This section treats 15 films with (0001) faces. The table gives their work function and density of states near the Fermi level, each computed with r2SCAN in GPAW. All structures enter these calculations after a prior relaxation with PBE.

| crystal | crystal structure | film | work function (eV) | DOS within 0.2 eV of the Fermi level (states/eV per atom) |
|---|---|---|---|---|
| La(0001) | – | 9 Å, La at the surface | 3.17 | 1.94 |
| TiTa(0001) | – | 9 Å, Ta at the surface | 4.99 | 1.69 |
| Ti(0001) | – | 9 Å, Ti at the surface | 4.55 | 1.60 |
| Ru(0001) | hcp | 8.6 Å | 4.98 | 1.23 |
| Zr(0001) | P6/mmm | 8.4 Å | 3.37 | 1.19 |
| Tl(0001) | hcp | 8.3 Å | 3.68 | 0.78 |
| TaSi2(0001) | – | 9 Å, Ta at the surface | 4.22 | 0.74 |
| Sn2Pb3(0001) | – | 15 Å, Sn at the surface | 4.07 | 0.63 |
| NbSi2(0001) | P6_222 | 4.4 Å | 4.35 | 0.55 |
| Li5Sn2(0001) | R-3m | 6.6 Å | 2.83 | 0.40 |
| Al2Cu(0001) | CdI2 type | 18.7 Å | 4.30 | 0.38 |
| Cu(0001) | hcp | 12.6 Å | 4.80 | 0.33 |
| AgAu2(0001) | – | 7 Å, Au at the surface | 4.92 | 0.28 |
| CuAu2(0001) | P-3m1 | 20.1 Å | 4.83 | 0.27 |
| CuS(0001) | P6_3/mmc | 13.7 Å | 3.74 | 0.23 |

Among these crystals, La(0001) has the highest density of states near the Fermi level, 1.94 states/eV per atom, and CuS(0001) the lowest, 0.23 states/eV per atom. The work function does not follow the density of states near the Fermi level in any evident way here. For the 4 crystals that contain copper, the density of states near the Fermi level averages 0.30 states/eV per atom. The remaining crystals average 1.00 states/eV per atom.